## Crystals that contain molybdenum, calculated formation energy, mean nearest-neighbour distance and density

Calculated formation energy, mean nearest-neighbour distance and density of 8 crystals that contain molybdenum (PET-OMat-S, UPET).

```
crystal      structure  formation energy (eV/atom)  mean nearest-neighbour distance (Å)  density (g/cm³)
HfTa2Mo3C6          Pm                     -0.3463                                 2.18           11.290
VMoS5             I4mm                     -0.2075                                 2.23            2.382
Zn6Mo            Fm-3m                     -0.0470                                 2.73            7.052
Zn3Mo       Cu3Au type                     -0.0327                                 2.73            8.388
W4Mo              R-3m                     -0.0080                                 2.75           17.154
W3Mo              R-3m                     -0.0066                                 2.75           16.717
W3Mo2           I4/mmm                     -0.0047                                 2.75           15.414
RuMo              R-3m                      0.1305                                 2.74           11.073
```

Crystals with a larger mean nearest-neighbour distance mostly have a higher formation energy. The trend does not hold for W4Mo and RuMo. W4Mo has the larger mean nearest-neighbour distance, 2.75 Å against 2.74 Å, but its formation energy is lower, -0.0080 eV/atom against 0.1305 eV/atom.